This table holds 10 crystals of three elements. The effective electron mass and band gap shown for each were calculated with PBE+D3(BJ) in PySCF 2.15.1.

```
crystal          electron mass (mₑ)  band gap (eV)
LiHO (P4/nmm)                 0.664           4.42
Sn4Se3S5 (P3m1)               0.611           0.81
SiCO4 (Cmmm)                  0.528           1.89
Bi2I5Br (Cm)                  0.376           2.08
Sn4Se5S3 (Pm)                 0.289           0.51
AlGa5N6 (P-6m2)               0.205           1.46
BiSb3S6 (R3m)                 0.198           0.31
Bi3SbS6 (R-3m)                0.189           0.37
GaInSe2 (P-3m1)               0.081           0.42
In6Se5S (Cm)                  0.071           0.33
```

The largest effective electron mass in the table belongs to LiHO (0.664 mₑ), the smallest to In6Se5S (0.071 mₑ). A larger band gap tends to come with a larger effective electron mass here, although the pattern is not strict. There are exceptions, such as Bi2I5Br and Sn4Se3S5: Bi2I5Br has the larger band gap (2.08 eV against 0.81 eV), yet its effective electron mass is smaller (0.376 mₑ against 0.611 mₑ).